Calculated values of the effective electron mass and band gap are reported here for 14 crystals of two elements. All calculations were carried out in VASP at the PBE level. Relaxation of the crystal structures was carried out earlier with PBEsol.

```
crystal	structure	electron mass (mₑ)	band gap (eV)
Si3Ge7	R3m	0.04	0.4
Sn3N4	P31c	0.10	0.3
GaN	wurtzite	0.17	1.9
Ga2O3	C2/m	0.24	2.3
Si4Ge	R3m	0.27	0.5
AlN	wurtzite	0.30	4.2
Si3N4	Fd-3m	0.39	3.4
WO3	P2_1/c	0.55	1.7
BaI2	Pnma	0.58	3.2
SiO2	C2	0.58	5.7
SiO2	I4/mmm	0.60	5.4
TiO2	P4_2/nmc	0.71	2.4
HfO2	fluorite	0.83	3.8
HfO2	Pca2_1	1.92	4.4
```

For HfO2 (Pca2_1) an effective electron mass of 1.92 mₑ was obtained, the largest in the set, and for Si3Ge7 one of 0.04 mₑ, the smallest. Crystals with a larger effective electron mass tend to have a larger band gap as well. An exception is found in TiO2 and AlN: the effective electron mass of TiO2 is larger (0.71 mₑ against 0.30 mₑ), yet its band gap is smaller (2.4 eV against 4.2 eV). A further exception is found for HfO2 (fluorite) and SiO2 (C2): the effective electron mass of HfO2 (fluorite) is larger (0.83 mₑ against 0.58 mₑ), yet its band gap is smaller (3.8 eV against 5.7 eV).